**Elastic constant C11 and c-axis product of resistivity and mean free path of crystals of three elements**

Below are 6 crystals of three elements with their elastic constant C11 and c-axis product of resistivity and mean free path, all computed with PBEsol using the unnamed code.

| crystal | C11 (GPa) | c-axis product of resistivity and mean free path (×10⁻¹⁶ Ω m²) |
|---|---|---|
| PdPtSn2 (P-3m1) | 164.22 | 18.258 |
| Cu2PtW (P4/mmm) | 308.28 | 13.226 |
| CuRuW2 (I4/mmm) | 349.56 | 13.176 |
| TiVSi2 (P4/mmm) | 171.74 | 11.082 |
| TaAl2Ru (I-4m2) | 247.45 | 6.856 |
| TiAlW2 (P4/mmm) | 261.65 | 5.341 |

Of all entries, CuRuW2 reaches the highest elastic constant C11, 349.56 GPa, while PdPtSn2 has the lowest elastic constant C11, 164.22 GPa. A plot of c-axis product of resistivity and mean free path against elastic constant C11 for these crystals would show scatter rather than a trend. Mean elastic constant C11: 306.50 GPa for the 3 crystals that contain tungsten, 194.47 GPa for the remaining ones.